Crystals of space group R3m that contain selenium: calculated density and elastic constant C33

Using PET-OMAD-S within UPET 0.3.1, we calculated the density and elastic constant C33 of 20 crystals of space group R3m that contain selenium. The results are collected in the table.

| crystal | density (g/cm³) | C33 (GPa) |
|---|---|---|
| Tl3BiSe3 | 8.6 | 26.53 |
| ZnCdSe2 | 5.5 | 101.36 |
| Cd2TeSe | 5.8 | 73.35 |
| HgCdSe2 | 6.9 | 79.36 |
| TlBiTeSe | 8.3 | 39.94 |
| MgPbTeSe | 6.8 | 74.94 |
| Zn4Te2SeS | 5.4 | 110.63 |
| CdHg4Te4Se | 7.5 | 67.32 |
| Zn5Te3Se2 | 5.6 | 98.19 |
| Mg4SnTe4Se | 5.2 | 83.98 |
| BeCdSeS | 4.7 | 141.51 |
| InSbSe3 | 6.5 | 66.39 |
| GePbTeSe | 7.4 | 56.14 |
| Ge4SeS7 | 4.3 | 121.54 |
| ZnCuSe2 | 5.7 | 100.83 |
| Hg5Te2Se3 | 8.0 | 73.58 |
| Mg2Zn3Te3Se2 | 4.8 | 82.24 |
| Zn4HgTe2Se3 | 6.2 | 101.87 |
| Ge4SnTe2Se3 | 6.1 | 43.21 |
| MgCd3SeS3 | 4.5 | 88.81 |

Of all entries, Tl3BiSe3 shows the highest density, 8.6 g/cm³, whereas the density of Ge4SeS7, 4.3 g/cm³, is the lowest. A higher elastic constant C33 is, for the most part, accompanied by a lower density. This tendency is not without exceptions. Although Zn4HgTe2Se3 has the higher elastic constant C33 (101.87 GPa against 82.24 GPa for Mg2Zn3Te3Se2), its density of 6.2 g/cm³ is higher than that of Mg2Zn3Te3Se2, 4.8 g/cm³. Separating the 4 crystals that contain sulfur from the rest gives mean density values of 4.7 g/cm³ and 6.6 g/cm³, respectively. Calculations of this kind do not establish whether all of these crystals can be synthesised, and some of them exist only as hypothetical structures.